**Ionisation energy, mean nearest-neighbour distance and band gap of films that contain silicon**

This table gathers calculated values of ionisation energy, mean nearest-neighbour distance and band gap for 7 films that contain silicon. The calculations used PBEsol and were run in GPAW 26.7.0.

```
crystal         crystal structure                    film  ionisation energy (eV)  mean nearest-neighbour distance (Å)  band gap (eV)
Si2P2S(010)                Cmc2_1                   9.4 Å                     5.5                                 2.17            1.1
Ti2SiO3(11-20)                  –  8 Å, Si at the surface                     4.2                                 1.99            0.3
SiGeAs2O(010)                  Cc                  12.7 Å                     5.2                                 1.99            0.8
Si2GeC(100)                Pmn2_1                   6.8 Å                     4.9                                 1.98            0.3
TiSiC2(11-20)              P6_3mc                   8.1 Å                     4.3                                 1.88            0.6
LaNbSi2O8(100)              I-4m2                  10.3 Å                     7.0                                 1.74            2.5
LaTaSi2O8(100)              I-4m2                   3.4 Å                     6.7                                 1.74            1.8
```

The band gap and the ionisation energy broadly rise together: where the band gap is larger, the ionisation energy is mostly higher. The trend does not hold for TiSiC2(11-20) and Si2GeC(100). Although TiSiC2(11-20) has the larger band gap (0.6 eV versus 0.3 eV), its ionisation energy of 4.3 eV is lower than the 4.9 eV of Si2GeC(100).